# Minimum direct gap and effective hole mass of crystals that contain zinc

For 12 crystals that contain zinc, the minimum direct gap and effective hole mass shown below come from calculations with r2SCAN, run in VASP 6.6.1.

```
crystal      structure  minimum direct gap (eV)  hole mass (mₑ)
HfZnO3             R3c                     4.25            2.90
Zn4SiGe3N8          P1                     2.44            1.24
Zn4SeS3             Pm                     2.40            0.45
Zn2SeS             R3m                     2.04            0.33
Zn5Cd3S8          P3m1                     1.71            0.64
Zn2CdSe3        Cmc2_1                     1.57            0.31
Mg3Zn3Te5Se       P3m1                     1.45            0.38
Zn2CdSe3          P3m1                     1.31            0.37
Zn2Cd3Te5          R3m                     1.19            0.24
Zn5SnTe6          P3m1                     1.11            0.36
ZnBeSi2As4       I-42m                     0.97            0.21
Zn2Hg2Se3S          Pm                     0.41            0.15
```

Looking at effective hole mass alone, HfZnO3 leads with 2.90 mₑ, and Zn2Hg2Se3S trails with 0.15 mₑ. As a rule, minimum direct gap and effective hole mass rise together in this table. The tendency has exceptions, among them Zn2SeS and Mg3Zn3Te5Se. Although the minimum direct gap of Zn2SeS is larger, at 2.04 eV against 1.45 eV, its effective hole mass is smaller: 0.33 mₑ against 0.38 mₑ.

Whether all of these crystals can be made is a question such calculations do not answer, and a few exist only on paper.